In CP2K, with LDA, the band gap, mean nearest-neighbour distance, formation energy and density were calculated for 15 crystals of space group R3m that contain oxygen, and the table reports the results.

| crystal | band gap (eV) | mean nearest-neighbour distance (Å) | formation energy (eV/atom) | density (g/cm³) |
|---|---|---|---|---|
| Al2O3 | 4.40 | 1.85 | -3.282 | 3.8 |
| Sc2O3 | 2.87 | 2.02 | -3.805 | 3.9 |
| MgScGaO4 | 3.25 | 1.96 | -2.952 | 4.4 |
| MgZn3O4 | 1.01 | 1.95 | -1.907 | 5.1 |
| Cs2CdSeSO6 | 3.30 | 1.96 | -1.579 | 5.1 |
| ScFeSb2O6 | 0.83 | 1.97 | -1.947 | 5.5 |
| ScAlSb2O6 | 2.80 | 1.95 | -2.424 | 5.5 |
| MgAlGa3CdO8 | 2.57 | 1.96 | -2.332 | 5.6 |
| MgGaInO4 | 2.06 | 1.98 | -2.223 | 5.6 |
| InPO3 | 1.03 | 1.67 | -1.774 | 5.7 |
| ZnAlInO4 | 1.85 | 1.93 | -2.305 | 5.9 |
| AlSbO3 | 2.72 | 1.89 | -2.287 | 6.0 |
| InGaZnO4 | 1.16 | 1.97 | -1.889 | 6.5 |
| MgCd2HgO4 | 0.00 | 2.09 | -1.274 | 7.1 |
| PbTiO3 | 2.04 | 1.97 | -2.585 | 8.4 |

- At 2.09 Å, the mean nearest-neighbour distance of MgCd2HgO4 is the largest in the set. That of InPO3, 1.67 Å, is the smallest.
- No clear link between the mean nearest-neighbour distance and the band gap appears among these crystals.
- With a mean nearest-neighbour distance of 1.96 Å for MgScGaO4 and 1.95 Å for MgZn3O4, the two are almost alike in this respect, while their band gaps of 3.25 eV and 1.01 eV differ clearly.

Measured band gaps are usually larger than those calculated with LDA. Volumes from LDA are usually slightly smaller than measured ones, which makes the densities slightly too high.